Young's modulus, net spin moment per atom and Poisson's ratio across crystals of two elements

This table covers 6 crystals of two elements. It shows Young's modulus, net spin moment per atom and Poisson's ratio. These were computed with r2SCAN, using the unnamed code. The mean atomic mass does not depend on the method. It follows from the formula.

| crystal | structure | Young's modulus (GPa) | net moment per atom (μB) | Poisson's ratio | mean atomic mass (u) |
|---|---|---|---|---|---|
| CrPt4 | I4/m | 192.75 | 0.571 | 0.362 | 166.5 |
| Ni7Pd | Fm-3m | 250.84 | 0.702 | 0.289 | 64.7 |
| MoP2 | Pa-3 | 26.74 | 0.770 | 0.463 | 52.6 |
| CrN | I4/mmm | 467.10 | 0.000 | 0.212 | 33.0 |
| Mn2N | P-31m | 300.84 | 1.669 | 0.265 | 41.3 |
| CoCu3 | Cu3Au type | 167.33 | 0.429 | 0.327 | 62.4 |

The Young's modulus ranges from 26.74 GPa for MoP2 to 467.10 GPa for CrN. Crystals with a higher Poisson's ratio mostly have a lower Young's modulus. CrPt4 and CoCu3 are one exception. The Poisson's ratio of CrPt4 is higher (0.362 against 0.327). But its Young's modulus is higher (192.75 GPa against 167.33 GPa).